The data cover 14 crystals of space group P6/mmm that contain antimony. For each one the table gives the density and volume per atom. We calculated them with PBE, using the unnamed plane-wave code.

```
crystal     density (g/cm³)  volume per atom (Å³)
ScAl2Sb2As             4.96                 23.31
Ge2Sb2Te               6.06                 28.30
Au2Sb                 12.91                 22.11
Sc2InSbAs2             3.20                 41.17
BSb2As3                3.59                 36.97
In3Sb                  5.03                 38.47
BiSb2O2                5.02                 32.05
InSbTe3                5.08                 40.50
Si2Sb2Se               5.18                 24.29
AlB2Sb3                5.66                 20.24
YCu2Sb3                6.79                 23.70
InSb5                  3.90                 51.41
GaSb2                  6.58                 26.37
CaSb                   3.05                 44.09
```

The table shows a trend. Where the volume per atom is larger, the density is mostly lower. Compare Ge2Sb2Te and ScAl2Sb2As. Ge2Sb2Te has the larger volume per atom, 28.30 Å³ against 23.31 Å³. But its density is higher, 6.06 g/cm³ against 4.96 g/cm³. The atoms of Ge2Sb2Te take up more room than those of ScAl2Sb2As. Yet Ge2Sb2Te is the denser one. The reason is mass. The mean atomic mass of Ge2Sb2Te is 103.3 u, against 69.6 u for ScAl2Sb2As. YCu2Sb3 and AlB2Sb3 are another exception. YCu2Sb3 has the larger volume per atom (23.70 Å³ against 20.24 Å³), but its density is higher: 6.79 g/cm³ against 5.66 g/cm³. Why is YCu2Sb3 denser than AlB2Sb3? Not because of packing, since YCu2Sb3 has the larger volume per atom. Its atoms are heavier on average, 96.9 u against 69.0 u. That accounts for the difference. Au2Sb has the highest density in the table, 12.91 g/cm³. CaSb has the lowest density, 3.05 g/cm³.